Hafnium-doped crystals and their substitution energy, change in volume per atom and distance to the site's neighbours

We used UPET with PET-OMat-S to calculate the substitution energy, change in volume per atom and distance to the site's neighbours of 20 hafnium-doped crystals. The table shows the values.

| crystal | crystal structure | defect | substitution energy (eV) | change in volume (%) | mean distance to neighbours (Å) |
|---|---|---|---|---|---|
| Ta3CN2 | Amm2 | Hf-doped, cell of 36 atoms | -0.648 | 0.626 | 2.229 |
| TaB2 | P6/mmm | Hf-doped, cell of 24 atoms | -1.293 | 0.785 | 2.455 |
| Ti | fcc | Hf-doped, cell of 27 atoms | 0.229 | 1.520 | 2.951 |
| Zr2SiGeO8 | I-4 | Hf-doped, cell of 24 atoms | -0.298 | -0.509 | 2.204 |
| WMoN2 | P-3m1 | Hf-doped, cell of 36 atoms | -2.316 | 0.932 | 2.212 |
| ThB6 | Pm-3m | Hf-doped, cell of 28 atoms | 2.925 | -0.156 | 3.078 |
| LiZrAlPd | F-43m | Hf-doped, cell of 32 atoms | 0.126 | -0.235 | 2.741 |
| YCu4Au | F-43m | Hf-doped, cell of 24 atoms | 0.404 | -1.861 | 2.917 |
| ScNbSi2O8 | I-4m2 | Hf-doped, cell of 48 atoms | -1.971 | 0.968 | 2.201 |
| Co | fcc | Hf-doped, cell of 27 atoms | -0.062 | 3.079 | 2.595 |
| TiTaW2Mo4 | R-3m | Hf-doped, cell of 32 atoms | 0.352 | 0.813 | 2.788 |
| Ac3In | P6_3/mmc | Hf-doped, cell of 24 atoms | 1.244 | -2.321 | 3.662 |
| TiTaNi4 | F-43m | Hf-doped, cell of 24 atoms | -0.285 | 1.273 | 2.861 |
| TaNbVN3 | R3 | Hf-doped, cell of 24 atoms | -0.551 | 0.667 | 2.218 |
| TaSiAs | P4/nmm | Hf-doped, cell of 24 atoms | -0.590 | 1.025 | 2.741 |
| NbAlO4 | C2/m | Hf-doped, cell of 36 atoms | -0.910 | 0.680 | 2.103 |
| ScAlN2 | P-3m1 | Hf-doped, cell of 48 atoms | -0.084 | 0.162 | 2.188 |
| Zr2CrB2 | P4/mbm | Hf-doped, cell of 30 atoms | -0.148 | -0.283 | 2.635 |
| InN | wurtzite | Hf-doped, cell of 36 atoms | -3.667 | -0.143 | 2.079 |
| Ti2NbMoSi4 | Pmm2 | Hf-doped, cell of 32 atoms | 0.347 | 1.306 | 2.787 |

The distance to the site's neighbours and the substitution energy tend to rise together. An exception is Hf-doped TaB2. Its distance to the site's neighbours is larger than that of Hf-doped ScAlN2 (2.455 Å against 2.188 Å), but its substitution energy is lower: -1.293 eV against -0.084 eV. Although Hf-doped NbAlO4 and Hf-doped InN have similar distances to the site's neighbours, 2.103 Å and 2.079 Å, their substitution energies of -0.910 eV and -3.667 eV are clearly different. For the 5 crystals that contain nitrogen, the mean substitution energy is -1.453 eV, against 0.005 eV for the rest. Hf-doped ThB6 has the highest substitution energy, at 2.925 eV, and Hf-doped InN the lowest, at -3.667 eV. We consider neutral defects only. The energies assume that atoms are exchanged with the pure elements.